Volume per atom, minimum direct gap and effective hole mass for crystals that contain hafnium

Calculated values of volume per atom, minimum direct gap and effective hole mass are given below for 9 crystals that contain hafnium. All calculations used PBE+D3(BJ) and were run in VASP 6.6.1.

| crystal | volume per atom (Å³) | minimum direct gap (eV) | hole mass (mₑ) |
|---|---|---|---|
| ZrHfSe2S2 (Cm) | 22.97 | 0.4 | 0.30 |
| HfBrN (R-3m) | 18.20 | 2.4 | 0.95 |
| ZrHf2S6 (R-3) | 21.60 | 1.5 | 0.64 |
| ZrHf2TiS8 (C2/m) | 20.78 | 0.3 | 0.59 |
| HfSnSe4 (C2/m) | 25.13 | 0.7 | 0.35 |
| ZrHfS4 (P2_1/m) | 21.65 | 0.9 | 0.64 |
| ZrHfSe2S2 (P3m1) | 22.97 | 1.2 | 0.33 |
| Hf3PtS8 (P2/m) | 20.76 | 1.1 | 0.61 |
| HfS2 (CdI2 type) | 21.51 | 1.8 | 0.66 |

There is a general tendency for the volume per atom to be smaller where the effective hole mass is larger. Compare ZrHfS4 with ZrHf2TiS8: effective hole mass 0.64 mₑ against 0.59 mₑ, volume per atom 21.65 Å³ against 20.78 Å³. Here the larger effective hole mass comes with a larger volume per atom, contrary to the tendency. Another exception concerns HfS2 and Hf3PtS8. Although HfS2 has the larger effective hole mass of the two, 0.66 mₑ as opposed to 0.61 mₑ, its volume per atom of 21.51 Å³ is larger than the 20.76 Å³ found for Hf3PtS8. Averaged over the 3 crystals that contain selenium, the volume per atom is 23.69 Å³. For the others the mean is 20.75 Å³. HfSnSe4 shows the largest volume per atom in the table, at 25.13 Å³, whilst HfBrN shows the smallest, at 18.20 Å³.